## Densities of states near the Fermi level across crystals that contain oxygen

This table covers 9 crystals that contain oxygen. It shows densities of states near the Fermi level. These were computed with LDA, using GPAW. The crystal structures were relaxed beforehand with PBEsol. Mean atomic mass comes from the formula alone. No calculation is needed.

| crystal | structure | DOS within 0.2 eV of the Fermi level (states/eV per atom) | mean atomic mass (u) |
|---|---|---|---|
| Bi2TeO2 | I4/mmm | 0.048 | 115.5 |
| ReMoO6 | P4mm | 0.161 | 47.3 |
| Sr2TiNbO6 | P4/mmm | 0.207 | 41.2 |
| NbMoO5 | I4mm | 0.280 | 38.4 |
| LiCuIr2O6 | R3 | 0.557 | 55.1 |
| La2GePbO6 | P4/mmm | 0.565 | 65.4 |
| LiNiO2 | R-3m | 0.612 | 24.4 |
| CuO | wurtzite | 1.107 | 39.8 |
| NaCaO2 | P4/mmm | 1.587 | 23.8 |

As a rule, a higher density of states near the Fermi level comes with a lower mean atomic mass. The rule is not strict. La2GePbO6 and Sr2TiNbO6 are one exception. The density of states near the Fermi level of La2GePbO6 is higher (0.565 states/eV per atom against 0.207 states/eV per atom). But its mean atomic mass is higher (65.4 u against 41.2 u). The density of states near the Fermi level ranges from 0.048 states/eV per atom for Bi2TeO2 to 1.587 states/eV per atom for NaCaO2.